**Computed formation energy, band gap and density of crystals that contain bromine**

For 9 crystals that contain bromine, the table gives the formation energy, band gap and density that Quantum ESPRESSO yields at the PBE+D3(BJ) level. With PBE+D3(BJ), calculated band gaps usually come out smaller than measured. Calculations of this kind do not show whether all of these crystals can be made, and some of them exist only on paper.

| crystal | formation energy (eV/atom) | band gap (eV) | density (g/cm³) |
|---|---|---|---|
| NaGa2AgBr8 (Amm2) | -1.056 | 2.72 | 3.77 |
| Cd2BrCl3 (Fmm2) | -1.104 | 2.70 | 3.80 |
| AlAgBr2Cl2 (Cm) | -1.099 | 2.43 | 4.11 |
| NaAlBr4 (Cmmm) | -1.396 | 2.15 | 3.74 |
| RbPbBr3 (cubic perovskite) | -1.438 | 1.60 | 4.33 |
| CdGeBr2O2 (Pmm2) | -1.055 | 0.00 | 5.46 |
| SbBr4 (Cmmm) | -0.686 | 0.00 | 4.57 |
| LiSbBr4 (R-3m) | -0.855 | 0.00 | 4.70 |
| LaIBr (P-3m1) | -1.827 | 0.00 | 5.33 |

Crystals with a higher density mostly have a smaller band gap. An exception is Cd2BrCl3, whose density of 3.80 g/cm³ is higher than that of NaAlBr4 (3.74 g/cm³), while its band gap, 2.70 eV, is larger than that of NaAlBr4, 2.15 eV.